## Crystals of two elements, calculated mean nearest-neighbour distance, minimum direct gap and density

The table lists mean nearest-neighbour distance, minimum direct gap and density for 14 crystals of two elements, calculated with r2SCAN+rVV10 in the unnamed plane-wave code.

| crystal | structure | mean nearest-neighbour distance (Å) | minimum direct gap (eV) | density (g/cm³) |
|---|---|---|---|---|
| HfO2 | Pnma | 2.134 | 3.92 | 11.9 |
| ScCl3 | R-3 | 2.487 | 4.27 | 2.5 |
| ZrO2 | P4_2/nmc | 2.075 | 4.70 | 6.1 |
| PbSe | rock salt | 3.070 | 0.56 | 8.2 |
| GaP | wurtzite | 2.351 | 1.74 | 4.2 |
| TiO2 | I4_1/amd | 1.930 | 2.87 | 3.9 |
| FeSi | P2_13 | 2.251 | 0.34 | 6.6 |
| CdI2 | R-3m | 2.995 | 2.86 | 5.6 |
| La2O3 | R-3 | 2.376 | 4.16 | 5.8 |
| GaP | zinc blende | 2.354 | 2.42 | 4.2 |
| Nb2O5 | P2/m | 1.918 | 2.98 | 4.6 |
| Sc2O3 | C2/m | 2.028 | 4.49 | 3.8 |
| Se2C | Cmce | 1.694 | 2.26 | 3.3 |
| WO2 | R3m | 2.033 | 1.74 | 10.6 |

Here density says little about mean nearest-neighbour distance. The largest mean nearest-neighbour distance belongs to PbSe (3.070 Å), the smallest to Se2C (1.694 Å).